Using PBE as implemented in VASP 6.6.1, we computed the formation energy, volume per atom and maximum atomic spin moment of 20 crystals that contain magnesium, and the table shows them side by side.

```
crystal,formation energy (eV/atom),volume per atom (Å³),max. spin moment of an atom (μB)
K2MgCrF6 (I4/mmm),-2.89,14.39,3.67
Mg4MnRh (P6_222),-0.11,19.23,3.65
Mg3CrAu10Hg2 (Pmm2),-0.24,18.19,3.56
Mg2VMnO6 (P4/mmm),-1.98,10.43,2.67
BaMg2FeCu8 (P6_3/mmc),0.00,15.84,2.57
MgCdCo4O6 (Cm),-1.03,12.66,2.53
La4MgMn (F-43m),0.05,30.88,2.51
Y2MgFe2 (P4/mbm),-0.01,21.14,2.06
Mg2In7Co11 (P2/m),0.13,15.75,1.74
Ca2MgCo9 (R3m),0.06,14.19,1.71
Li8MgCo4Hg3 (P-42m),0.10,15.17,1.53
MgAl12Co16 (I-43m),-0.21,12.43,1.41
MgGa6Co6 (P6/mmm),-0.20,13.43,0.69
MgCr6Ge6 (P6/mmm),-0.03,14.12,0.02
Y4MgNi (F-43m),-0.21,26.52,0.00
Mg4Ni3Ge (R32),-0.19,15.10,0.00
Mg3TiNi2 (Fd-3m),-0.26,16.29,0.00
MgNi3CuP10 (R3m),-0.13,17.33,0.00
Mg2Ti3NiC (Fd-3m),-0.21,14.58,0.00
MgCo4Ge6 (I-42m),-0.25,15.04,0.00
```

As far as this table goes, maximum atomic spin moment and formation energy appear unrelated. Those that contain nickel, 5 in all, reach a mean maximum atomic spin moment of 0.00 μB, while the remaining crystals average 2.02 μB.